The mean nearest-neighbour distance and minimum optical phonon frequency of 9 crystals of space group I4mm were calculated with SevenNet-l3i5. The program was SevenNet. The results are in the table.

| crystal | mean nearest-neighbour distance (Å) | min. optical phonon at Γ (cm⁻¹) |
|---|---|---|
| KScIrO4 | 2.019 | -203.9 |
| WSiO5 | 1.737 | -169.6 |
| ZrMoO5 | 1.889 | -161.8 |
| TaVS5 | 2.223 | -152.7 |
| KYIrO4 | 2.100 | -96.8 |
| BaSrTiO4 | 2.182 | -82.2 |
| InBiSO2 | 2.398 | -81.9 |
| K2OsBrCl5 | 2.638 | -30.4 |
| KLaIrO4 | 2.139 | 59.8 |

Sort the crystals by minimum optical phonon frequency. The mean nearest-neighbour distance then mostly grows as well. So a higher minimum optical phonon frequency tends to mean a larger mean nearest-neighbour distance. Compare KLaIrO4 and TaVS5. The minimum optical phonon frequency is higher for KLaIrO4, 59.8 cm⁻¹ against -152.7 cm⁻¹. Still, the mean nearest-neighbour distance of KLaIrO4 is smaller, 2.139 Å against 2.223 Å. The series KScIrO4 -203.9 cm⁻¹, KYIrO4 -96.8 cm⁻¹, KLaIrO4 59.8 cm⁻¹ changes one element down a group. The minimum optical phonon frequency increases at each step. The minimum optical phonon frequency ranges from -203.9 cm⁻¹ for KScIrO4 to 59.8 cm⁻¹ for KLaIrO4.

A minus sign in the frequency column marks an imaginary frequency. The table contains at least one such entry. This tells us that the structure is not stable in this form.